Volume per atom and effective electron mass of crystals of space group R3m

The table lists the volume per atom and effective electron mass of 12 crystals of space group R3m, as calculated with RPBE in SIESTA.

| crystal | volume per atom (Å³) | electron mass (mₑ) |
|---|---|---|
| AlInAs2 | 27.59 | 0.030 |
| Cd6HgTe7 | 38.11 | 0.038 |
| Al6InSb7 | 32.00 | 0.059 |
| Mg5TeSe2S2 | 28.19 | 0.222 |
| Mg2TeS | 29.84 | 0.237 |
| ZnBe3Te3S | 22.89 | 0.256 |
| ScGaO3 | 12.30 | 0.276 |
| AlGaO3 | 10.09 | 0.287 |
| BaPbSO | 26.02 | 0.301 |
| Al5As3P2 | 23.14 | 0.345 |
| ZnBe3Se3S | 18.43 | 0.396 |
| K2TaNbO6 | 13.63 | 0.790 |

Crystals with a larger effective electron mass tend to have a smaller volume per atom. Al5As3P2 and ScGaO3 go against this. Although the effective electron mass of Al5As3P2 (0.345 mₑ) is larger than that of ScGaO3 (0.276 mₑ), a larger volume per atom is obtained for Al5As3P2: 23.14 Å³ against 12.30 Å³. Another exception is given by ZnBe3Se3S and AlGaO3. The larger effective electron mass is found for ZnBe3Se3S (0.396 mₑ against 0.287 mₑ), but its volume per atom of 18.43 Å³ is larger than the 10.09 Å³ of AlGaO3. Among the listed crystals, the volume per atom is largest for Cd6HgTe7, at 38.11 Å³, and smallest for AlGaO3, at 10.09 Å³.

With RPBE, volumes tend to come out slightly too large, and the densities correspondingly slightly too low.